Here we have 9 crystals that contain palladium, and the table gives their bulk modulus and formation energy as we calculate them with PBE in VASP 6.6.1.

| crystal | bulk modulus (GPa) | formation energy (eV/atom) |
|---|---|---|
| Pd3Ir (Cu3Au type) | 211 | 0.138 |
| NiPd (WC type) | 171 | 0.091 |
| PdPt (P4/mmm) | 211 | -0.030 |
| Au7Pd (Fm-3m) | 143 | -0.042 |
| Cu6PdPt (Fm-3m) | 159 | -0.125 |
| Pd8PI (P-4) | 121 | -0.170 |
| Pd2TeSe (P-6m2) | 104 | -0.300 |
| CoPdSi (half-Heusler) | 173 | -0.391 |
| YCdPd (half-Heusler) | 69 | -0.561 |

When the bulk modulus goes up, the formation energy mostly goes up with it. Not every pair follows it. CoPdSi has a bulk modulus of 173 GPa and Au7Pd one of 143 GPa, but the formation energy of CoPdSi is -0.391 eV/atom, which is lower than the -0.042 eV/atom of Au7Pd. Compare NiPd and CoPdSi. Their bulk modulus is nearly equal (171 GPa and 173 GPa), while their formation energy is clearly apart (0.091 eV/atom and -0.391 eV/atom).